### Computed band gap and density of selected crystals of two elements

Each row of the table is one of 7 crystals of two elements. The columns give the band gap and density. All entries were obtained with BLYP+D3(BJ) in VASP.

```
crystal    structure  band gap (eV)  density (g/cm³)
PbF2        fluorite           4.49             7.62
SrO        rock salt           3.40             5.03
ZnS         wurtzite           2.26             4.13
MgSe       rock salt           1.93             4.39
CuI      zinc blende           1.35             5.90
PbS              R3m           0.62             7.45
NbP           I4_1md           0.03             6.63
```

The density ranges from 4.13 g/cm³ for ZnS to 7.62 g/cm³ for PbF2. No clear tendency links the density to the band gap here. With BLYP+D3(BJ), calculated band gaps tend to fall short of measured ones.